Results for crystals of space group F-43m that contain tellurium: density and volume per atom

Calculations with PBE in the unnamed code were made for 11 crystals of space group F-43m that contain tellurium, and the density and volume per atom obtained from them are listed below. The mean atomic mass was derived from the formula of each crystal rather than from the calculations.

```
crystal   density (g/cm³)  volume per atom (Å³)  mean atomic mass (u)
Hf2TiTe5             4.00                 54.11                130.36
WTe5                 4.50                 50.49                136.97
ZnBe4Te              4.92                 12.87                 38.17
HfMoTe5              5.17                 41.87                130.35
LaTe4                5.69                 37.87                129.86
MgTe5                6.02                 30.44                110.38
Sb2Te4O              6.13                 29.78                109.99
Cd4Te                6.32                 30.35                115.45
WTe4                 6.97                 33.09                138.85
Mo2Te                8.77                 20.17                106.50
RhRu4Te             10.90                 16.12                105.80
```

Of all the crystals listed, Hf2TiTe5 had the largest volume per atom and ZnBe4Te the smallest. Where the volume per atom was larger, the mean atomic mass was mostly higher too. An exception was found in Hf2TiTe5 and WTe4. Although the volume per atom was larger for Hf2TiTe5 (54.11 Å³) than for WTe4 (33.09 Å³), the mean atomic mass of Hf2TiTe5 was lower: 130.36 u against 138.85 u.